For 10 point defects in crystals that contain boron, the maximum shift of a host atom and maximum gap near the Fermi level were calculated with r2SCAN, using GPAW 26.7.0, and the results are collected in the following table.

| crystal | crystal structure | defect | max. shift of a host atom (Å) | max. gap near the Fermi level (eV) |
|---|---|---|---|---|
| B | R-3m | Li interstitial, cell of 49 atoms | 0.07 | 1.3 |
| AlBN2 | R3m | N vacancy (site 1 of 4), cell of 31 atoms | 0.08 | 1.8 |
| GaB5As6 | Pmm2 | Ga-on-As antisite (site 3 of 4), cell of 24 atoms | 0.08 | 0.3 |
| B2AsP | P-4m2 | B vacancy, cell of 31 atoms | 0.09 | 0.6 |
| B2PN | P-4m2 | P-on-N antisite, cell of 32 atoms | 0.26 | 0.8 |
| B6P | R-3m | B interstitial, cell of 29 atoms | 0.32 | 0.7 |
| Al2GaBAs4 | Pm | Ga vacancy, cell of 31 atoms | 0.35 | 0.5 |
| B3AsP2 | Pmm2 | As-on-B antisite (site 3 of 4), cell of 24 atoms | 0.39 | 0.2 |
| Ga2BAs3 | P3m1 | B interstitial, cell of 25 atoms | 0.74 | 0.5 |
| GaB2As3 | Imm2 | As vacancy (3-fold site), cell of 29 atoms | 2.53 | 0.2 |

The largest maximum shift of a host atom in the table is found for the As vacancy in GaB2As3, at 2.53 Å, and the smallest maximum shift of a host atom for the Li interstitial in B, at 0.07 Å. If the crystals are compared pairwise, the one with the larger maximum shift of a host atom mostly has the smaller maximum gap near the Fermi level. An exception to this is found in the B interstitial in B6P and the Ga-on-As antisite in GaB5As6. The maximum shift of a host atom of the B interstitial in B6P is larger (0.32 Å against 0.08 Å), yet its maximum gap near the Fermi level is larger, at 0.7 eV compared with 0.3 eV. For the 4 crystals that contain gallium, the maximum shift of a host atom averages 0.92 Å. The remaining crystals average 0.20 Å.